The elastic constant C11 and minimum optical phonon frequency given here for 7 crystals of space group R3m were calculated, with r2SCAN+D3(BJ) as the method and the unnamed code as the code. The mean atomic mass is not a result of the calculations. It follows directly from the formula.

```
crystal	mean atomic mass (u)	C11 (GPa)	min. optical phonon at Γ (cm⁻¹)
In2TeSe	109	62.53	37.22
ScSbTeSe2	90	91.67	48.68
Al2AsP	40	159.35	67.92
InSbTeSe2	104	80.35	42.16
ZnGaIn3CdO8	51	247.78	84.49
GaSe	74	104.47	59.50
Sc3ZnGaCdO8	36	274.44	114.55
```

The elastic constant C11 ranges from 62.53 GPa for In2TeSe to 274.44 GPa for Sc3ZnGaCdO8. If you rank the crystals by the elastic constant C11 and then by the minimum optical phonon frequency, you get the same list both times. For the 4 entries that contain selenium, the elastic constant C11 averages 84.75 GPa. The remaining entries average 227.19 GPa.